Crystals that contain scandium: calculated effective hole mass, effective electron mass and band gap

For 10 crystals that contain scandium, we calculated the effective hole mass, effective electron mass and band gap using mBJ as implemented in VASP, and the results are collected here. The crystal structures were relaxed beforehand with PBEsol. The mean atomic mass comes from the formula alone and needs no calculation.

| crystal | structure | mean atomic mass (u) | hole mass (mₑ) | electron mass (mₑ) | band gap (eV) |
|---|---|---|---|---|---|
| ScGaO3 | R3c | 32.54 | 2.37 | 0.68 | 5.947 |
| Sc2Sn2Te4Se | Cm | 101.86 | 0.26 | 0.84 | 0.590 |
| ScZn2Al3O8 | R-3m | 27.48 | 1.28 | 0.47 | 5.520 |
| ScAlGaInO6 | Cm | 35.25 | 3.64 | 0.45 | 4.885 |
| Sc2AsPO8 | I-4m2 | 26.98 | 4.03 | 0.87 | 5.300 |
| Y6ScInN8 | C2/m | 50.33 | 0.71 | 0.36 | 1.425 |
| LuScO3 | P-3m1 | 53.58 | 1.27 | 1.33 | 4.936 |
| ScAlN2 | P4/mmm | 24.99 | 0.38 | 0.37 | 1.666 |
| YScIn2O6 | R3 | 45.95 | 1.85 | 0.46 | 4.683 |
| ScAl2BiO6 | R3 | 40.39 | 1.64 | 0.65 | 3.806 |

The band gap and the effective hole mass broadly rise together: where the band gap is larger, the effective hole mass is mostly larger. For ScZn2Al3O8 and ScAlGaInO6 the pattern is reversed: ScZn2Al3O8 leads in band gap (5.520 eV against 4.885 eV), yet its effective hole mass is smaller (1.28 mₑ against 3.64 mₑ).